# Volume per atom, band gap and density computed for crystals of four elements

What follows is a table of volume per atom, band gap and density for 14 crystals of four elements, computed with LAK in VASP 6.6.1.

```
crystal,volume per atom (Å³),band gap (eV),density (g/cm³)
HfTa2NbC4 (R3m),11.7,0.0,12.12
Ag6SbAsO8 (P23),15.8,0.0,6.36
TaNbCN (Cm),11.3,0.0,11.05
TiCo3Ir3Mo (P-4m2),13.3,0.0,13.97
Zr3TaSi2Ge2 (Pm),18.0,0.0,7.56
ZrTiSi2O8 (P-4m2),22.0,4.5,2.03
Y2GaInO6 (R3),13.2,3.5,5.79
BaTi2PbO6 (Pmm2),13.6,2.6,6.53
LaYAl2O6 (R32),10.8,5.2,5.83
HfTa2MoC4 (R3m),11.4,0.0,12.42
AlIn3As2P2 (Pmm2),26.6,1.2,4.56
NiPdPt2Si4 (Pm),14.6,0.0,9.50
ZrTiSiGe (Pmmm),17.5,0.0,5.69
Ba2LaTaO6 (P4/mmm),17.1,0.0,6.69
```

As a rough guide, the crystals whose band gap is larger are mostly the ones whose density is lower. An example that does not fit is BaTi2PbO6, whose band gap of 2.6 eV is larger than the 0.0 eV of ZrTiSiGe, while its density, at 6.53 g/cm³, is higher than the 5.69 g/cm³ of ZrTiSiGe. Among the 3 crystals that contain carbon, the density averages 11.86 g/cm³, while the other crystals average 6.77 g/cm³. The density is highest for TiCo3Ir3Mo (13.97 g/cm³) and lowest for ZrTiSi2O8 (2.03 g/cm³).